## Results for point defects in crystals that contain antimony: change in volume per atom, distance to the site's neighbours and density of states near the Fermi level

The table below lists the change in volume per atom, distance to the site's neighbours and density of states near the Fermi level of 14 point defects in crystals that contain antimony, all calculated with PBEsol in the unnamed code.

| crystal | crystal structure | defect | change in volume (%) | mean distance to neighbours (Å) | DOS within 0.4 eV of the Fermi level (states/eV per atom) |
|---|---|---|---|---|---|
| FeSb2 | I4/mcm | Co-doped, cell of 24 atoms | -0.17 | 2.75 | 0.8 |
| Ti2SbP | P6_3/mmc | 25% Cd | 0.52 | 2.97 | 0.6 |
| ScPd6Sb | P4/mmm | Ga-doped, cell of 32 atoms | -1.06 | 2.77 | 0.5 |
| GaIn3Sb2As2 | Pm | 12.5% Sn | 0.02 | 2.88 | 0.4 |
| Sb | R-3m | Co-doped, cell of 32 atoms | -3.86 | 2.60 | 0.4 |
| NaFe4Sb12 | Im-3 | 12.5% Ni | -0.17 | 2.56 | 0.7 |
| CdSnSb2 | R3m | P-doped, cell of 28 atoms | -2.02 | 2.65 | 0.3 |
| In4Ag3Sb | Pm | 16.7% Pb | 5.08 | 3.14 | 0.4 |
| Zn2Ni2SbAs | P4mm | Ga-doped, cell of 24 atoms | -0.37 | 2.66 | 0.4 |
| Mg6CuSb | Amm2 | 8.33% In | -0.10 | 3.10 | 0.4 |
| GaIn4Sb5 | R3m | 5% Te | 0.87 | 2.92 | 0.1 |
| Sr2Ti2Sb2OF2 | I4/mmm | Sn-doped, cell of 36 atoms | 0.29 | 2.88 | 0.3 |
| MnNi2Sb | Heusler | Ge-doped, cell of 32 atoms | -1.53 | 2.45 | 0.6 |
| NiSb | NiAs type | Sn-doped, cell of 32 atoms | -0.16 | 2.62 | 0.5 |

The distance to the site's neighbours spans from 2.45 Å for Ge-doped MnNi2Sb up to 3.14 Å for In4Ag3Sb with 16.7% Pb. As a rule of thumb for this set, the larger the change in volume per atom, the larger the distance to the site's neighbours, with some exceptions. The trend does not hold for Sn-doped NiSb and Ga-doped ScPd6Sb. Sn-doped NiSb has a larger change in volume per atom than Ga-doped ScPd6Sb (-0.16 % and -1.06 %). Its distance to the site's neighbours of 2.62 Å is still smaller than the 2.77 Å of Ga-doped ScPd6Sb. The mean distance to the site's neighbours is 2.58 Å for the 3 crystals that contain nickel and 2.84 Å for all the others.